Here we collect the volume per atom and formation energy of 12 crystals that contain tin. Every value was calculated with LDA, using VASP 6.6.1.

```json
[
  {"crystal": "HfSiGeSnO8 (I-4m2)", "volume per atom (Å³)": 10.87, "formation energy (eV/atom)": -2.7672},
  {"crystal": "Ti2SnPbO6 (P4/mmm)", "volume per atom (Å³)": 11.66, "formation energy (eV/atom)": -2.6298},
  {"crystal": "BaSr2Sn3O9 (P4/mmm)", "volume per atom (Å³)": 13.37, "formation energy (eV/atom)": -2.6197},
  {"crystal": "Ti2SnPb3O9 (Pmm2)", "volume per atom (Å³)": 12.55, "formation energy (eV/atom)": -2.3621},
  {"crystal": "Mn2MoSnO7 (Cm)", "volume per atom (Å³)": 13.35, "formation energy (eV/atom)": -1.7875},
  {"crystal": "In2Cd3SnO8 (Cm)", "volume per atom (Å³)": 13.84, "formation energy (eV/atom)": -1.6105},
  {"crystal": "Cu2ZnSnSe4 (I-4)", "volume per atom (Å³)": 22.07, "formation energy (eV/atom)": -0.3670},
  {"crystal": "SnS (P4_2/mmc)", "volume per atom (Å³)": 24.92, "formation energy (eV/atom)": -0.2491},
  {"crystal": "IrSn (P6/mmm)", "volume per atom (Å³)": 19.35, "formation energy (eV/atom)": -0.1923},
  {"crystal": "In2CuIrSn2 (R-3m)", "volume per atom (Å³)": 20.81, "formation energy (eV/atom)": -0.1296},
  {"crystal": "Si2Ge3Sn (Cmc2_1)", "volume per atom (Å³)": 23.09, "formation energy (eV/atom)": 0.0422},
  {"crystal": "Si14SnC (P-42m)", "volume per atom (Å³)": 18.96, "formation energy (eV/atom)": 0.1028}
]
```

On the whole, crystals with a larger volume per atom also have a higher formation energy, though not every pair follows this. SnS goes against this: its volume per atom is larger than that of Si14SnC (24.92 Å³ against 18.96 Å³), yet its formation energy is lower (−0.2491 eV/atom against 0.1028 eV/atom). On average, the volume per atom is 12.61 Å³ for the 6 crystals that contain oxygen and 21.53 Å³ for the rest. Of all the crystals in the table, SnS has the largest volume per atom at 24.92 Å³, while HfSiGeSnO8 has the smallest volume per atom at 10.87 Å³.